The table below has 11 crystals that contain zinc in it. The columns are volume per atom, formation energy and Young's modulus. None of it is measured. It all comes from PET-MAD-S 1.6+D3(BJ) runs in UPET.

| crystal | structure | volume per atom (Å³) | formation energy (eV/atom) | Young's modulus (GPa) |
|---|---|---|---|---|
| Mg3ZnSi2Ge2N8 | P1 | 10.95 | −1.037 | 260.50 |
| ZnSiN2 | R3m | 10.32 | −0.739 | 255.78 |
| Rb2MgZnF6 | P4/mmm | 13.42 | −3.239 | 118.23 |
| Zn2GeSnS6 | R3 | 18.84 | −0.539 | 75.69 |
| Zn2GeSe2S2 | Fmm2 | 22.36 | −0.711 | 66.23 |
| ZnAlInS4 | I-4 | 21.92 | −1.085 | 65.69 |
| ZnTe | zinc blende | 27.99 | −0.565 | 62.98 |
| Zn2PBr | R3m | 23.03 | −0.551 | 53.66 |
| Zn2Cd2TeSe2S | P3 | 25.73 | −0.739 | 51.37 |
| ZnCdSb3I | Cc | 30.74 | −0.255 | 43.43 |
| MgZnCl4 | P2/m | 21.35 | −1.810 | 39.40 |

For the Young's modulus, the two ends are Mg3ZnSi2Ge2N8 at 260.50 GPa and MgZnCl4 at 39.40 GPa. The Young's modulus and the volume per atom mostly pull in opposite directions. The crystals with the higher Young's modulus tend to have the smaller volume per atom. Here's an exception. The Young's modulus of ZnTe, 62.98 GPa, is higher than the 39.40 GPa of MgZnCl4. Even so, the volume per atom of ZnTe is larger: 27.99 Å³, where MgZnCl4 has 21.35 Å³.